**Table: effective hole mass and Young's modulus for crystals that contain bromine**

Below are 13 crystals that contain bromine with their effective hole mass and Young's modulus. The values were calculated with PBEsol, using VASP 6.6.1.

```
crystal	structure	hole mass (mₑ)	Young's modulus (GPa)
CsPbIBrCl	Pmmm	0.1	22.82
Cs2Pb2I3Br3	Cmmm	0.1	18.81
In3Br2Cl	P-6m2	0.2	10.17
TlBr	CsCl type	0.3	29.14
Ag3BrCl2	I4/mmm	0.5	25.09
Cu2BrCl	P3m1	0.6	32.27
Mg6P3Br2Cl	R32	0.6	41.02
Sr2PBr	R-3m	0.7	50.79
La2I3Br3	P-6	0.7	37.72
Li2Ag2BrCl3	R3m	0.9	30.32
Cs3I2Br	P4/mmm	1.0	20.03
Na3BrCl2	P-6m2	1.1	28.85
RbInBr4	P2_1/c	2.5	17.70
```

In this table the Young's modulus and the effective hole mass show no clear relation. The mean Young's modulus is 20.55 GPa for the 3 crystals that contain caesium and 30.31 GPa for the remainder. The Young's modulus ranges from 10.17 GPa for In3Br2Cl to 50.79 GPa for Sr2PBr.